Distance to the site's neighbours and density of states near the Fermi level of point defects in crystals that contain gallium

Here we compare 11 point defects in crystals that contain gallium. For each one the table gives the distance to the site's neighbours and density of states near the Fermi level. The values come from r2SCAN calculations in GPAW.

| crystal | crystal structure | defect | mean distance to neighbours (Å) | DOS within 0.4 eV of the Fermi level (states/eV per atom) |
|---|---|---|---|---|
| SrGaCu2 | R-3m | 25% Cd | 2.5965 | 0.44 |
| GaInSe3 | R32 | Zn-doped, cell of 30 atoms | 2.6788 | 0.46 |
| Ga2Cu | P4/mmm | 12.5% Si | 2.6400 | 0.26 |
| GaRu | P4/mmm | 25% In, −1.5% biaxial strain in the (001) plane | 2.6253 | 0.84 |
| GaIn2SbAs2 | P3m1 | 25% Sn | 2.6680 | 0.18 |
| GaMo2C | P6_3/mmc | 25% Sn, +1.2% biaxial strain in the (0001) plane | 2.9977 | 0.58 |
| YTi2Ga4 | I4/mmm | 25% Si | 2.7538 | 0.63 |
| GaIn2Te3 | P-3m1 | 25% Sn | 3.1445 | 0.38 |
| Ga3Te4 | Fd-3m | 16.7% Zn | 2.6486 | 0.20 |
| NaGa4 | I4/mmm | Cd-doped, cell of 25 atoms | 3.3539 | 0.24 |
| Ga2InBi2Sb | P3m1 | Si-doped, cell of 24 atoms | 2.7528 | 0.14 |

Si-doped Ga2InBi2Sb shows the lowest density of states near the Fermi level, 0.14 states/eV per atom. GaRu with 25% In shows the highest, 0.84 states/eV per atom. We find no clear link between the distance to the site's neighbours and the density of states near the Fermi level in these crystals. Zn-doped GaInSe3 and GaIn2SbAs2 with 25% Sn have nearly the same distance to the site's neighbours, 2.6788 Å and 2.6680 Å. Their density of states near the Fermi level differs clearly: 0.46 states/eV per atom against 0.18 states/eV per atom.